For 9 point defects in crystals that contain oxygen, the change in volume per atom and distance to the site's neighbours were computed with SevenNet-0 in SevenNet 0.13.0. The table shows them.

```
crystal      crystal structure                      defect  change in volume (%)  mean distance to neighbours (Å)
SiCO4                   I4_1md   P-doped, cell of 24 atoms                 1.405                           1.5890
YScSi2O7                    C2                     14.3% N                 2.506                           1.7145
Ba4Ti2PtO10               Cmce   V-doped, cell of 34 atoms                −0.628                           1.9025
SiGeO4                    Cmmm   F-doped, cell of 24 atoms                 1.833                           2.0157
Sr2ZrTiO6                 I4/m                     8.33% N                 1.440                           2.0395
HfO2                    P2_1/c                      25% Nb                −0.262                           2.1607
ZrO2                  P4_2/nmc   F-doped, cell of 24 atoms                 0.638                           2.1656
MgZnO2                  P4/mmm   F-doped, cell of 32 atoms                 2.101                           2.2651
Ca3InO                   Pm-3m  Cd-doped, cell of 35 atoms                 0.030                           2.8468
```

Sorting by distance to the site's neighbours does not sort the change in volume per atom in any recognizable way.